Below are 12 point defects in crystals that contain aluminium, each with its maximum shift of a host atom and defect formation energy as calculated with PBE in Quantum ESPRESSO 7.5.

| crystal | crystal structure | defect | max. shift of a host atom (Å) | defect formation energy (eV) |
|---|---|---|---|---|
| Al4CuRh | I422 | Cu vacancy, cell of 23 atoms | 0.046 | 1.104 |
| TiTaAl6 | P4/mmm | Al-on-Ta antisite, cell of 32 atoms | 0.055 | 1.904 |
| TiAl | WC type | N interstitial, cell of 37 atoms | 0.070 | -1.718 |
| AlCuPt2 | Pmmm | Al vacancy, +1% biaxial strain in the (100) plane, cell of 31 atoms | 0.107 | 3.032 |
| Sc2AlN3 | P2/m | Sc vacancy (site 3 of 3), cell of 23 atoms | 0.139 | 9.412 |
| Al3CuPt | P3m1 | Pt vacancy, cell of 29 atoms | 0.159 | 3.058 |
| Al6P5N | P31m | H interstitial, cell of 37 atoms | 0.179 | 1.707 |
| Al3InN4 | P3m1 | In vacancy, cell of 31 atoms | 0.214 | 5.000 |
| Al2Ru | I4/mmm | Ru-on-Al antisite, cell of 27 atoms | 0.284 | 3.755 |
| Al2CS | R3m | Al vacancy (4-fold site), −2% biaxial strain in the (0001) plane, cell of 27 atoms | 0.361 | 3.811 |
| LiAlS2 | P3m1 | Al-on-S antisite (next to 3 Al and 1 Li), cell of 36 atoms | 0.758 | 4.731 |
| Al2GaInN4 | Cm | Ga interstitial, cell of 33 atoms | 1.621 | 6.386 |

Crystals with a higher defect formation energy mostly have a larger maximum shift of a host atom as well. The tendency does not hold between the Sc vacancy in Sc2AlN3 and the Ru-on-Al antisite in Al2Ru: the defect formation energy is 9.412 eV for the Sc vacancy in Sc2AlN3 and 3.755 eV for the Ru-on-Al antisite in Al2Ru, but the maximum shift of a host atom is 0.139 Å for the Sc vacancy in Sc2AlN3 and 0.284 Å for the Ru-on-Al antisite in Al2Ru, so the Sc vacancy in Sc2AlN3 has the smaller maximum shift of a host atom. All defects carry no charge. Their energies assume that atoms are exchanged with the pure elements.